**Effective electron mass, density and volume per atom of crystals of four elements**

The table lists the effective electron mass, density and volume per atom of 12 crystals of four elements, calculated with MS2 in VASP 6.6.1. The formula alone determines the mean atomic mass given in the table.

\begin{tabular}{lrrrrr}
\hline
crystal & structure & electron mass (mₑ) & density (g/cm³) & mean atomic mass (u) & volume per atom (Å³) \\
\hline
ScAlSi2O7 & C2 & 1.39 & 3.465 & 21.8 & 10.5 \\
K2GaBO4 & F-43m & 0.43 & 3.451 & 27.8 & 13.4 \\
Mg3CdSeS3 & Amm2 & 0.23 & 3.116 & 45.1 & 24.0 \\
BaCaZr2O6 & I-42m & 0.97 & 5.441 & 45.6 & 13.9 \\
KAs4IO6 & P6/mmm & 0.37 & 4.137 & 46.8 & 18.8 \\
YScInN3 & Imm2 & 0.41 & 6.240 & 48.5 & 12.9 \\
Y2ScInN4 & I-4m2 & 0.33 & 6.119 & 49.2 & 13.4 \\
Ca6As3BrCl2 & P31m & 0.34 & 2.770 & 51.3 & 30.8 \\
BaSn2PbO6 & P4/mmm & 0.25 & 8.192 & 67.8 & 13.7 \\
Al2GaSb2As & P3m1 & 0.18 & 4.562 & 73.7 & 26.8 \\
MgCdTeSe & Pmm2 & 0.16 & 4.656 & 85.8 & 30.6 \\
Mg2HgPbSe4 & P3m1 & 0.15 & 5.388 & 96.5 & 29.8 \\
\hline
\end{tabular}

As a rule, a larger volume per atom goes with a smaller effective electron mass, though not in every case. Compare Ca6As3BrCl2 with Mg3CdSeS3: volume per atom 30.8 Å³ against 24.0 Å³, effective electron mass 0.34 mₑ against 0.23 mₑ. The volume per atom of Ca6As3BrCl2 is larger, yet its effective electron mass is larger. Compare BaCaZr2O6 and BaSn2PbO6: volume per atom 13.9 Å³ and 13.7 Å³, effective electron mass 0.97 mₑ and 0.25 mₑ. Similar in one, clearly apart in the other. Whether each of these crystals can be made is not shown by such calculations. Some of them exist only on paper.